Lattice parameter b and transverse speed of sound across crystals of space group P-1 that contain selenium

This table gives calculated lattice parameter b and transverse speed of sound for 6 crystals of space group P-1 that contain selenium. The calculations used PET-OMAD-S and were run in UPET.

```
crystal,b (Å),transverse speed of sound (km/s)
Tl2SnSe3,7.22,0.868
WSnTe2Se2,7.69,1.462
Sb4Te3Se3,7.18,1.602
RhSb2Se8,6.25,1.780
Rh2SbSe8,6.11,2.124
TaVSe5,7.11,2.277
```

Ordering the crystals by rising lattice parameter b puts them roughly in order of falling transverse speed of sound. WSnTe2Se2 and Tl2SnSe3 run the other way. The lattice parameter b of WSnTe2Se2, at 7.69 Å, is larger than the 7.22 Å of Tl2SnSe3, yet the transverse speed of sound of WSnTe2Se2 is higher, at 1.462 km/s against 0.868 km/s. The lattice parameter b of Tl2SnSe3 (7.22 Å) is close to that of Sb4Te3Se3 (7.18 Å). Their transverse speed of sound, however, differs clearly, at 0.868 km/s against 1.602 km/s.